### Crystals of space group Cm: computed formation energy, lattice parameter c and density

This table holds 10 crystals of space group Cm. Its columns give the formation energy, lattice parameter c and density. All values came from r2SCAN+D4 calculations in VASP.

| crystal | formation energy (eV/atom) | c (Å) | density (g/cm³) |
|---|---|---|---|
| Si2Te3S | -0.218 | 6.4843 | 3.9 |
| GaSb3Te2Se2S2 | -0.266 | 7.3335 | 5.5 |
| GaSb3Te2S4 | -0.305 | 7.3813 | 5.1 |
| Al5SbAs5P | -0.403 | 7.9845 | 3.9 |
| Al5InAs5P | -0.575 | 8.0546 | 3.9 |
| Si2TeS3 | -0.598 | 5.6381 | 2.8 |
| MgCd2Te2Se | -0.787 | 6.3305 | 5.0 |
| Al4SbN3 | -0.837 | 6.4279 | 3.8 |
| Al4AsN3 | -1.057 | 5.7345 | 3.6 |
| Al4PN3 | -1.187 | 5.6820 | 3.0 |

- Lattice parameter c and density tended to rise together. A larger lattice parameter c usually came with a higher density.
- Al5InAs5P went against this. Its lattice parameter c was larger than that of GaSb3Te2Se2S2 (8.0546 Å against 7.3335 Å). Yet its density was lower: 3.9 g/cm³ against 5.5 g/cm³.
- We followed one group downward: Al4PN3 3.0 g/cm³, Al4AsN3 3.6 g/cm³, Al4SbN3 3.8 g/cm³. The density grew at each step.
- The mean density was 4.6 g/cm³ for the 4 crystals that contain antimony. It was 3.7 g/cm³ for all other crystals.